Listed below are the volume per atom, band gap and density of 8 crystals of space group I-42d. None of the values is taken from experiment: each was calculated with PBE, with the unnamed code used for the runs.

```
crystal,volume per atom (Å³),band gap (eV),density (g/cm³)
P,24.97,1.6,2.1
BeS2,15.71,0.0,2.6
BP2,13.20,0.0,3.1
Si3Ge,21.16,0.6,3.1
CO2,7.84,7.7,3.1
ZnSiP2,19.33,1.4,3.3
ZnGeP2,20.50,1.1,4.0
ZnSnP2,23.24,0.7,4.4
```

No clear relation between the band gap and the volume per atom can be seen in this table. If one element is taken down its group as in ZnSiP2 1.4 eV, ZnGeP2 1.1 eV, ZnSnP2 0.7 eV, each step is accompanied by a fall in band gap.